## Crystals of three elements: density of states near the Fermi level and Young's modulus

We consider here 9 crystals of three elements, whose density of states near the Fermi level and Young's modulus were computed with PBEsol in the unnamed code and are listed in the table that follows.

```
crystal,structure,DOS within 0.2 eV of the Fermi level (states/eV per atom),Young's modulus (GPa)
FeCoNi,P3m1,1.2,176
TiTaCu2,P4/mmm,1.0,104
MnNi2Sn,Heusler,0.7,111
TiTaN2,P-3m1,0.5,526
AlGaIr2,P4/mmm,0.4,185
Al5Cu3Ru2,C2/m,0.4,203
HfNiSi4,R-3m,0.3,186
HfPtSi2,Pmn2_1,0.3,141
Ga3Bi2P,Imm2,0.1,70
```

At 526 GPa, the Young's modulus of TiTaN2 is the highest in the table, whereas that of Ga3Bi2P, at 70 GPa, is the lowest. Within this table, the density of states near the Fermi level and the Young's modulus show no clear relation to one another.